### Calculated band gaps for crystals that contain barium

We calculated the band gaps of 13 crystals that contain barium with PBE. The runs were done in FLEUR. The table below collects the results. The mean atomic mass column requires no calculation. The formula alone determines it.

| crystal | structure | band gap (eV) | mean atomic mass (u) |
|---|---|---|---|
| BaSrTi2Se6 | P4/mmm | 0.00 | 79.5 |
| BaEuO2 | P4/mmm | 0.00 | 80.3 |
| Ba2SnPbO6 | Fm-3m | 0.00 | 69.7 |
| Ba2NbBiO6 | P4/mmm | 0.00 | 67.3 |
| BaSe | rock salt | 2.04 | 108.2 |
| Ba4SeS3 | Pm-3m | 2.17 | 90.6 |
| Ba2HfTiO6 | P4/mmm | 2.32 | 59.7 |
| BaTiO3 | R3m | 2.61 | 46.6 |
| Ba2TaBiO6 | Fm-3m | 2.67 | 76.1 |
| Ba2MgWO6 | Fm-3m | 2.90 | 57.9 |
| Ba2YNbO6 | Fm-3m | 3.03 | 55.2 |
| Ba2LuNbO6 | Fm-3m | 3.03 | 63.9 |
| Ba2CaTeO6 | I4/m | 3.11 | 53.8 |

Crystals with a larger band gap tend to have a lower mean atomic mass. The trend is not strict. The trend does not hold for Ba4SeS3 and Ba2SnPbO6. Ba4SeS3 has a band gap of 2.17 eV, which is larger than the 0.00 eV of Ba2SnPbO6. Its mean atomic mass of 90.6 u is still higher than the 69.7 u of Ba2SnPbO6. The trend likewise fails for Ba2LuNbO6 and BaTiO3. With 3.03 eV against 2.61 eV, Ba2LuNbO6 has the larger band gap. The mean atomic mass of Ba2LuNbO6 (63.9 u) is still higher than that of BaTiO3 (46.6 u). The band gaps here come from PBE. Such values are usually smaller than measured ones.